# Table of densities of states near the Fermi level for crystals of three elements

Calculated here with PBE in SIESTA 5.4.2: densities of states near the Fermi level of 12 crystals of three elements, one row per crystal. Relaxation of the structures was done separately, with PBE+D3(BJ), ahead of these runs. The mean atomic mass follows from the formula alone and is not an output of the runs.

```
crystal   structure  mean atomic mass (u)  DOS within 0.2 eV of the Fermi level (states/eV per atom)
HfPtTe4        P2/m                147.33                                                      0.361
NbWTe4           Cm                131.19                                                      0.505
LaYTe6         Amm2                124.18                                                      0.256
PdTeSe         P3m1                104.33                                                      0.455
Ru2I3Br3       Amm2                102.82                                                      0.779
AlPd5I2      I4/mmm                101.61                                                      0.399
NbPtSe4        P2/m                100.64                                                      0.608
NbSnSe4       P-3m1                 87.92                                                      0.385
ReMoS4        P-6m2                 68.40                                                      0.579
CdSn3O4        Amm2                 66.57                                                      0.059
LiMo3S6       P-3m1                 48.72                                                      0.559
ScB3N4         Imm2                 16.68                                                      0.186
```

Knowing the mean atomic mass of a crystal here says little about its density of states near the Fermi level. At the top of the range sits Ru2I3Br3, with a density of states near the Fermi level of 0.779 states/eV per atom. CdSn3O4 is at the bottom with 0.059 states/eV per atom.